### Calculated mean nearest-neighbour distance, band gap and density of states near the Fermi level of crystals of three elements

The table lists the mean nearest-neighbour distance, band gap and density of states near the Fermi level of 6 crystals of three elements, calculated with r2SCAN+rVV10 in VASP.

| crystal | mean nearest-neighbour distance (Å) | band gap (eV) | DOS within 0.2 eV of the Fermi level (states/eV per atom) |
|---|---|---|---|
| PtIrO4 (P-3m1) | 2.027 | 0.0 | 0.433 |
| TiTeSe (P-6m2) | 2.685 | 0.0 | 0.422 |
| LiPt2Sn (Heusler) | 2.719 | 0.0 | 0.405 |
| Li2GaPt (F-43m) | 2.593 | 0.0 | 0.320 |
| VWS4 (P-6m2) | 2.381 | 0.0 | 0.123 |
| PtTeO (P3m1) | 2.407 | 0.0 | 0.077 |

In this table, the density of states near the Fermi level and the mean nearest-neighbour distance show no clear relation. Of all crystals listed, LiPt2Sn has the largest mean nearest-neighbour distance (2.719 Å), while PtIrO4 has the smallest mean nearest-neighbour distance (2.027 Å).